## Crystals that contain vanadium: minimum optical phonon frequency and shear modulus

Below are 10 crystals that contain vanadium with their minimum optical phonon frequency and shear modulus. Each value was computed in the chgnet package at the CHGNet 0.3.0 level.

| crystal | min. optical phonon at Γ (cm⁻¹) | shear modulus (GPa) |
|---|---|---|
| Sr2VGaO6 (Fm-3m) | −103.2 | 62.7 |
| TiV3O8 (P2/m) | −79.9 | 60.5 |
| HfVO4 (Pmn2_1) | 35.3 | 29.6 |
| K2La2V3O10 (I4/mmm) | 30.7 | 27.7 |
| Na2VOsO6 (R-3) | 30.9 | 32.7 |
| MgVO3 (cubic perovskite) | −303.8 | 44.8 |
| Ca2VGeO6 (P4/mmm) | −53.8 | 68.7 |
| Sr2VAlO6 (Fm-3m) | 97.6 | 74.8 |
| NbVIr2O8 (Immm) | 54.6 | 36.2 |
| Ca2VSbO6 (P2_1/c) | 100.9 | 55.6 |

Top of the range in minimum optical phonon frequency: Ca2VSbO6, 100.9 cm⁻¹. Bottom: MgVO3, −303.8 cm⁻¹. No clear trend links the shear modulus to the minimum optical phonon frequency here. The minus sign on a frequency marks it as imaginary. One imaginary frequency is enough to show that the structure is unstable in this form.